This table gives band gap, effective hole mass and effective electron mass for 6 crystals of space group Amm2. The values are not measured. They were calculated with AM05, using SIESTA 5.4.2. The crystal structures were relaxed beforehand with a different method, PBE.

| crystal | band gap (eV) | hole mass (mₑ) | electron mass (mₑ) |
|---|---|---|---|
| NbInGe2O6 | 2.2 | 0.98 | 0.8 |
| Ba2NbInO6 | 1.9 | 0.70 | 2.4 |
| NbInSn2O6 | 1.8 | 0.65 | 0.8 |
| Al2Ga2AsP3 | 1.4 | 0.24 | 0.3 |
| Al4AsP3 | 1.3 | 0.30 | 0.3 |
| Ga4AsP3 | 1.2 | 0.17 | 0.1 |

The effective hole mass and the effective electron mass tend to rise together: a larger effective hole mass usually goes with a larger effective electron mass. The tendency does not hold for NbInGe2O6 and Ba2NbInO6. For NbInGe2O6, the effective hole mass is 0.98 mₑ and the effective electron mass is 0.8 mₑ. For Ba2NbInO6, they are 0.70 mₑ and 2.4 mₑ. So NbInGe2O6 has the larger effective hole mass but the smaller effective electron mass. Of all crystals in the table, Ba2NbInO6 has the largest effective electron mass and Ga4AsP3 the smallest. The 3 crystals that contain niobium have a mean effective electron mass of 1.3 mₑ. The mean for the other crystals is 0.2 mₑ.